Below are the calculated formation energy and volume per atom of 6 crystals of space group Cm. The calculations used PET-OMAD-S+D3(BJ) as implemented in UPET.

```
crystal     formation energy (eV/atom)  volume per atom (Å³)
AlGaInSb3                      -0.0231                 29.55
ScGa2In3N6                     -0.5210                 13.59
GeSnC2                          0.5449                 13.53
InB4As2N3                      -0.1394                 13.21
YAl4GaN6                       -1.3230                 11.49
ScB7N8                         -1.2135                  9.20
```

As a rule, though not without exceptions, the formation energy is higher for crystals whose volume per atom is larger. The comparison of AlGaInSb3 with GeSnC2 runs against the tendency: the volume per atom of AlGaInSb3 is larger (29.55 Å³ against 13.53 Å³), whereas its formation energy is lower (-0.0231 eV/atom against 0.5449 eV/atom). Although the volume per atom of ScGa2In3N6 (13.59 Å³) is close to that of GeSnC2 (13.53 Å³), the two differ noticeably in formation energy, with -0.5210 eV/atom against 0.5449 eV/atom.